### Table of density and volume per atom for crystals that contain rhenium

Listed here are 11 crystals that contain rhenium together with their density and volume per atom, which were obtained from PBE calculations in VASP 6.6.1. No calculation is involved in the mean atomic mass, which follows from the composition given by the formula.

| crystal | structure | mean atomic mass (u) | density (g/cm³) | volume per atom (Å³) |
|---|---|---|---|---|
| ReBi2 | Pn-3m | 201 | 9.46 | 35.33 |
| ReSb2 | CdI2 type | 143 | 8.91 | 26.69 |
| Dy3Re | Cu3Au type | 168 | 11.48 | 24.37 |
| GaRe2Sb3 | P-3m1 | 135 | 10.04 | 22.25 |
| Nb3ReTe | P4mm | 119 | 9.05 | 21.74 |
| MgRe | P3m1 | 105 | 8.22 | 21.27 |
| HfRe2 | P6/mmm | 184 | 15.62 | 19.52 |
| Re3Pb | I4/mmm | 191 | 19.02 | 16.72 |
| LiReS2 | R-3m | 64 | 6.62 | 16.14 |
| RuReP4 | F-43m | 69 | 8.40 | 13.55 |
| Re2B | Pnnm | 128 | 16.98 | 12.49 |

- Of all entries, LiReS2 has the lowest density at 6.62 g/cm³, whereas Re3Pb reaches 19.02 g/cm³, the highest density listed.
- In most cases, a higher mean atomic mass goes together with a higher density.
- This does not hold for ReBi2 compared with Re2B. With a higher mean atomic mass, 201 u versus 128 u, ReBi2 nonetheless has a lower density, 9.46 g/cm³ versus 16.98 g/cm³.
- The lower density of ReBi2 compared with Re2B comes from the volume per atom, which is 35.33 Å³ against 12.49 Å³. This larger volume more than makes up for the heavier atoms of ReBi2.